**Table of lattice parameter a, Drude plasma energy and product of resistivity and mean free path for crystals of space group Pmmm that contain cobalt**

Each of the 8 crystals of space group Pmmm that contain cobalt below is given with its lattice parameter a, Drude plasma energy and product of resistivity and mean free path. These were calculated with PBEsol in VASP 6.6.1.

```
crystal,a (Å),Drude plasma energy (eV),resistivity × mean free path (×10⁻¹⁶ Ω m²)
FeCo3,2.468,6.32,6.23
Co2PdPt,2.641,6.53,6.38
Fe2CoPt,2.641,5.90,6.94
Co3Ag,2.598,6.13,7.13
CoCu2Pt,2.642,5.64,7.60
FeCoPd2,2.640,5.96,8.08
TiAlCoAg,3.072,4.40,9.37
TiTaCoRu,3.039,4.63,10.70
```

The lattice parameter a is largest for TiAlCoAg (3.072 Å) and smallest for FeCo3 (2.468 Å). In general, the higher the Drude plasma energy, the smaller the lattice parameter a.

Compare Co2PdPt and Co3Ag. The Drude plasma energy is higher for Co2PdPt (6.53 eV) than for Co3Ag (6.13 eV). The lattice parameter a is larger for Co2PdPt (2.641 Å) than for Co3Ag (2.598 Å). The table can be split by whether the crystals contain iron. The 3 that do have a mean lattice parameter a of 2.583 Å. The others have a mean of 2.798 Å.